The table below gives the volume per atom and density of 10 crystals that contain iron, calculated with PET-OMat-S in UPET 0.3.1. One column is not a result of the calculations at all: the mean atomic mass is given by the formula.

```
crystal	structure	mean atomic mass (u)	volume per atom (Å³)	density (g/cm³)
Fe2Ni4PdPt	Pmmm	81	12.361	10.88
Fe15Co	Pm-3m	56	11.450	8.13
BaFe2S4	P6_322	54	24.390	3.67
FeNi3O4	Pm-3m	37	9.739	6.31
LaFe3B4O12	R32	27	10.565	4.26
LaFeO3	cubic perovskite	49	12.355	6.53
BeFeNi2	P4/mmm	46	10.052	7.53
Al2FeIr	Heusler	76	12.813	9.79
Ta3FeS6	P6_322	79	16.632	7.90
FePb2BiO6	P4/mmm	78	14.276	9.02
```

The largest volume per atom in the table belongs to BaFe2S4, at 24.390 Å³, and the smallest to FeNi3O4, at 9.739 Å³. In most cases, going to a crystal with a higher mean atomic mass also brings a larger volume per atom.

A counterexample is Fe2Ni4PdPt, which has a higher mean atomic mass than BaFe2S4 (81 u against 54 u) and still a volume per atom that is smaller (12.361 Å³ against 24.390 Å³). Averaged over the 3 crystals that contain nickel, the volume per atom is 10.717 Å³, compared with 14.640 Å³ for the remaining ones.